## Computed electron affinity, ionisation energy and minimum direct gap for films with (110) faces that contain tellurium

Calculations with PBE0@PBE in GPAW provided the electron affinity, ionisation energy and minimum direct gap of the 6 films with (110) faces that contain tellurium listed here. All calculations start from structures relaxed with PBE.

| crystal | crystal structure | film | electron affinity (eV) | ionisation energy (eV) | minimum direct gap (eV) |
|---|---|---|---|---|---|
| PbTe(110) | rock salt | 11.6 Å | 3.9 | 5.2 | 1.5 |
| HfGeTe4(110) | Cmc2_1 | 7.7 Å | 3.8 | 5.5 | 1.6 |
| Pb6Te2SeS3(110) | P2/m | 3.8 Å | 3.4 | 5.1 | 1.7 |
| Pb5TeS4(110) | C2/m | 8.2 Å | 3.0 | 5.4 | 2.4 |
| CdTe(110) | zinc blende | 7.0 Å | 3.3 | 6.1 | 2.8 |
| ZnTe(110) | zinc blende | 10.9 Å | 3.0 | 6.1 | 3.1 |

As a tendency, the minimum direct gap is larger for the crystals with a higher ionisation energy. The tendency fails for PbTe(110) and Pb6Te2SeS3(110). Although PbTe(110) has the higher ionisation energy, 5.2 eV against 5.1 eV, its minimum direct gap of 1.5 eV is smaller than the 1.7 eV of Pb6Te2SeS3(110). A mean ionisation energy of 5.2 eV is found for the 3 crystals that contain lead, against 5.9 eV for the remaining ones.